Computed mean nearest-neighbour distance, maximum zone-centre phonon frequency without LO shift and formation energy for a set of crystals that contain antimony

We begin with a table of 10 crystals that contain antimony. It shows the mean nearest-neighbour distance, maximum zone-centre phonon frequency without LO shift and formation energy of each crystal, calculated in the unnamed code with HSE06.

| crystal | mean nearest-neighbour distance (Å) | max. phonon at Γ, no LO shift (cm⁻¹) | formation energy (eV/atom) |
|---|---|---|---|
| InSbF6 (R-3) | 2.033 | 633.5 | -2.29 |
| MgSb2O6 (C2/m) | 1.929 | 820.4 | -1.58 |
| InSb2BrO4 (P4/mmm) | 2.317 | 581.5 | -1.28 |
| CaCuSb (P6_3/mmc) | 2.819 | 225.7 | -0.81 |
| Sb2SeO2 (I4/mmm) | 2.427 | 429.0 | -0.76 |
| Sb4TeSO4 (Cmmm) | 2.438 | 450.0 | -0.69 |
| In7Au4Sb (P-43m) | 2.857 | 143.9 | -0.24 |
| InAu2PdSb (P3m1) | 2.775 | 142.7 | -0.14 |
| MgSn2Sb2 (R-3m) | 2.960 | 175.1 | -0.11 |
| InCo4Sn2Sb (I4/mmm) | 2.515 | 247.9 | 0.62 |

When we compare maximum zone-centre phonon frequency without LO shift and formation energy, we find that they tend to move in opposite directions: a higher maximum zone-centre phonon frequency without LO shift mostly goes with a lower formation energy. The trend does not hold for InCo4Sn2Sb and In7Au4Sb. Although the maximum zone-centre phonon frequency without LO shift of InCo4Sn2Sb is higher (247.9 cm⁻¹ compared with 143.9 cm⁻¹), its formation energy of 0.62 eV/atom is higher than the -0.24 eV/atom of In7Au4Sb. Another exception is found when Sb4TeSO4 is compared with CaCuSb. The maximum zone-centre phonon frequency without LO shift of Sb4TeSO4 is higher, at 450.0 cm⁻¹ compared with 225.7 cm⁻¹ for CaCuSb, but its formation energy of -0.69 eV/atom is higher than the value of -0.81 eV/atom for CaCuSb.